Electron affinity, band gap, mean nearest-neighbour distance and surface energy for a set of films that contain indium

For 11 films that contain indium, I calculated the electron affinity, band gap, mean nearest-neighbour distance and surface energy with r2SCAN in the unnamed code. The results are in the table below.

```
crystal	crystal structure	film	electron affinity (eV)	band gap (eV)	mean nearest-neighbour distance (Å)	surface energy (J/m²)
InN(11-20)	wurtzite	5.4 Å	4.751	0.6	2.09	1.57
GaInP2(110)	Pmn2_1	3.6 Å	4.362	0.5	2.32	0.82
InAs(10-10)	wurtzite	14.9 Å	4.357	0.7	2.62	0.50
AlInBiAs(11-20)	R3m	11.2 Å	4.071	0.7	2.57	0.50
Ga2InB2Sb5(11-20)	R3m	4.1 Å	3.949	1.3	2.38	0.33
In4AsP3(11-20)	P3m1	10.5 Å	3.927	1.5	2.54	0.60
MgGaInO4(11-20)	R3m	5.0 Å	3.877	2.1	1.94	1.39
Ga2InAs3(100)	I-4m2	4.2 Å	3.802	1.5	2.43	0.52
InSb(110)	zinc blende	9.3 Å	3.793	1.0	2.82	0.43
AlGaInP3(010)	Imm2	4.0 Å	3.684	2.1	2.32	0.69
YSc2In2N5(010)	Imm2	9.2 Å	2.633	1.4	2.26	1.05
```

The electron affinity is 3.949 eV for Ga2InB2Sb5(11-20) and 3.877 eV for MgGaInO4(11-20), practically the same. The band gap, by contrast, is 1.3 eV and 2.1 eV respectively. There is a general tendency for the band gap to be smaller where the electron affinity is larger. For MgGaInO4(11-20) and YSc2In2N5(010) the tendency is reversed. The electron affinity is 3.877 eV for MgGaInO4(11-20) and 2.633 eV for YSc2In2N5(010), while the band gap is 2.1 eV and 1.4 eV, so that the band gap of MgGaInO4(11-20) is larger despite its larger electron affinity. The 5 crystals that contain gallium have a mean band gap of 1.5 eV, the others one of 1.0 eV.